Calculations with r2SCAN, performed in GPAW, yield the ionisation energy and band gap of the 6 films with (111) faces listed below. Before these calculations, the structures were relaxed with PBEsol.

| crystal | crystal structure | film | ionisation energy (eV) | band gap (eV) |
|---|---|---|---|---|
| Ge(111) | diamond | 6.6 Å, H-capped | 4.788 | 1.0 |
| PbF2(111) | fluorite | 6.8 Å | 6.693 | 4.8 |
| Si(111) | diamond | 9.4 Å, H-capped | 4.965 | 1.3 |
| Si4Br(111) | – | 13 Å, H-capped, Br at the surface | 5.534 | 1.0 |
| Li2O(111) | antifluorite | 7.9 Å | 4.128 | 3.4 |
| Si4F(111) | – | 13 Å, H-capped, F at the surface | 6.741 | 1.0 |

No systematic dependence of the ionisation energy on the band gap can be discerned among the crystals listed. The highest ionisation energy in the table belongs to Si4F(111), with 6.741 eV, and the lowest to Li2O(111), with 4.128 eV.